The table lists the density of states near the Fermi level, layer spacing, mean nearest-neighbour distance and band gap of 6 sheets that contain bromine, calculated with PBE+D3(BJ) in VASP 6.6.1.

```
crystal                        form  DOS within 0.2 eV of the Fermi level (states/eV per atom)  layer spacing (Å)  mean nearest-neighbour distance (Å)  band gap (eV)
PtBrCl         parallel, Br over Cl                                                       2.01               6.11                                 2.56            0.0
LaBr2                      3 layers                                                       1.47               6.88                                 3.03            0.0
NbBrN                      2 layers                                                       1.17               5.52                                 2.28            0.0
LaZrBr2                    3 layers                                                       1.13               9.80                                 2.91            0.0
VAsBr    parallel, As over a hollow                                                       0.63               6.24                                 2.51            0.0
ZrTiBr2        parallel, Br over Br                                                       0.60               9.71                                 2.69            0.0
```

The mean nearest-neighbour distance ranges from 2.28 Å for NbBrN to 3.03 Å for LaBr2. On the whole, the layer spacing is larger where the mean nearest-neighbour distance is larger. Compare PtBrCl with VAsBr. The mean nearest-neighbour distance of PtBrCl is larger (2.56 Å against 2.51 Å), while its layer spacing is smaller (6.11 Å against 6.24 Å).